For 7 films that contain germanium, the table gives the work function and density of states near the Fermi level. The values come from calculations with PBEsol, carried out in VASP.

```json
[
  {"crystal": "GeSb2Te4(10-11)", "crystal structure": "R-3m", "film": "3.8 Å", "work function (eV)": 4.89, "DOS within 0.2 eV of the Fermi level (states/eV per atom)": 0.511},
  {"crystal": "NiPtSiGe(100)", "crystal structure": "Pmn2_1", "film": "3.6 Å", "work function (eV)": 4.86, "DOS within 0.2 eV of the Fermi level (states/eV per atom)": 0.601},
  {"crystal": "CoGe(110)", "crystal structure": "CsCl type", "film": "10.2 Å", "work function (eV)": 4.72, "DOS within 0.2 eV of the Fermi level (states/eV per atom)": 0.652},
  {"crystal": "Ti3Mn3Rh3SiGe2(110)", "crystal structure": "–", "film": "13 Å, Si at the surface", "work function (eV)": 4.53, "DOS within 0.2 eV of the Fermi level (states/eV per atom)": 0.498},
  {"crystal": "Si2GeC(11-20)", "crystal structure": "P3m1", "film": "10.3 Å", "work function (eV)": 4.40, "DOS within 0.2 eV of the Fermi level (states/eV per atom)": 0.191},
  {"crystal": "W3Si4Ge2(010)", "crystal structure": "Fmm2", "film": "20.6 Å", "work function (eV)": 4.39, "DOS within 0.2 eV of the Fermi level (states/eV per atom)": 0.405},
  {"crystal": "Hf2W5Si5Ge3(001)", "crystal structure": "–", "film": "12 Å, Hf at the surface", "work function (eV)": 3.66, "DOS within 0.2 eV of the Fermi level (states/eV per atom)": 0.932}
]
```

At 4.89 eV, the work function of GeSb2Te4(10-11) is the largest in the table. At the other end stands Hf2W5Si5Ge3(001), with 3.66 eV. The work function does not follow the density of states near the Fermi level in any evident way.